**Computed density and volume per atom of crystals with the spinel structure**

For this part of the report, 10 crystals with the spinel structure were calculated with PET-OMat-S in UPET 0.3.1, and their density and volume per atom are given in the table. The mean atomic mass followed from the formula and was therefore not one of the calculated results.

| crystal | density (g/cm³) | mean atomic mass (u) | volume per atom (Å³) |
|---|---|---|---|
| Lu2CdSe4 | 6.55 | 111.18 | 28.2 |
| ZnCr2Te4 | 6.04 | 97.11 | 26.7 |
| NiRh2S4 | 5.68 | 56.11 | 16.4 |
| Ag2MoO4 | 5.96 | 53.67 | 14.9 |
| Mn2ZnS4 | 4.27 | 43.36 | 16.9 |
| Na2WO4 | 4.89 | 41.97 | 14.3 |
| Cr2CuO4 | 5.09 | 33.08 | 10.8 |
| Zn2SiO4 | 5.26 | 31.83 | 10.1 |
| MgCr2O4 | 4.18 | 27.47 | 10.9 |
| Al2CuO4 | 4.44 | 25.93 | 9.7 |

I found that a larger volume per atom usually went together with a higher mean atomic mass. This did not hold for Mn2ZnS4 and NiRh2S4. The volume per atom of Mn2ZnS4 was larger, 16.9 Å³ against 16.4 Å³, yet its mean atomic mass was lower, 43.36 u against 56.11 u.